The elastic constant C13 and linear thermal expansion coefficient at 300 K of 7 crystals that contain silver follow, all computed in VASP with PBEsol.

```
crystal,C13 (GPa),linear thermal expansion at 300 K (×10⁻⁶/K)
AgBiTe2 (R-3m),49.09,18.7
ZrAg (P4/nmm),100.32,9.7
AlAgO2 (P6_3/mmc),73.59,7.2
BaAgBi (P6_3/mmc),20.96,14.6
InAgO2 (P6_3/mmc),90.33,6.4
AlAg (P-3m1),76.03,18.7
Ag2O (CdI2 type),125.80,17.6
```

The 3 crystals that contain oxygen have a mean linear thermal expansion coefficient at 300 K of 10.4 ×10⁻⁶/K, the rest 15.4 ×10⁻⁶/K. The linear thermal expansion coefficient at 300 K and the elastic constant C13 show no clear relation here.